The Young's modulus, elastic constant C11, bulk modulus and mean nearest-neighbour distance of crystals of space group P3m1

What follows is a table of 8 crystals of space group P3m1, each given with its Young's modulus, elastic constant C11, bulk modulus and mean nearest-neighbour distance. None of these figures was measured: they come from calculations with r2SCAN+D3(BJ)-ATM, carried out in the unnamed code.

```json
[
  {"crystal": "AlBPN", "Young's modulus (GPa)": 308.18, "C11 (GPa)": 395.5, "bulk modulus (GPa)": 179.03, "mean nearest-neighbour distance (Å)": 1.77},
  {"crystal": "MgSiN2", "Young's modulus (GPa)": 232.47, "C11 (GPa)": 323.9, "bulk modulus (GPa)": 167.85, "mean nearest-neighbour distance (Å)": 1.77},
  {"crystal": "AlGa2As2P", "Young's modulus (GPa)": 123.81, "C11 (GPa)": 155.6, "bulk modulus (GPa)": 80.34, "mean nearest-neighbour distance (Å)": 2.40},
  {"crystal": "Ga2SbAs", "Young's modulus (GPa)": 95.54, "C11 (GPa)": 118.0, "bulk modulus (GPa)": 62.28, "mean nearest-neighbour distance (Å)": 2.51},
  {"crystal": "SnSeS", "Young's modulus (GPa)": 49.99, "C11 (GPa)": 120.8, "bulk modulus (GPa)": 32.00, "mean nearest-neighbour distance (Å)": 2.63},
  {"crystal": "In2SeS", "Young's modulus (GPa)": 38.71, "C11 (GPa)": 74.8, "bulk modulus (GPa)": 27.18, "mean nearest-neighbour distance (Å)": 2.58},
  {"crystal": "In4TeSeS2", "Young's modulus (GPa)": 37.53, "C11 (GPa)": 70.2, "bulk modulus (GPa)": 26.02, "mean nearest-neighbour distance (Å)": 2.64},
  {"crystal": "In2TeS", "Young's modulus (GPa)": 34.78, "C11 (GPa)": 64.8, "bulk modulus (GPa)": 24.56, "mean nearest-neighbour distance (Å)": 2.69}
]
```

In this set, Young's modulus and bulk modulus rank the crystals identically, with no exception.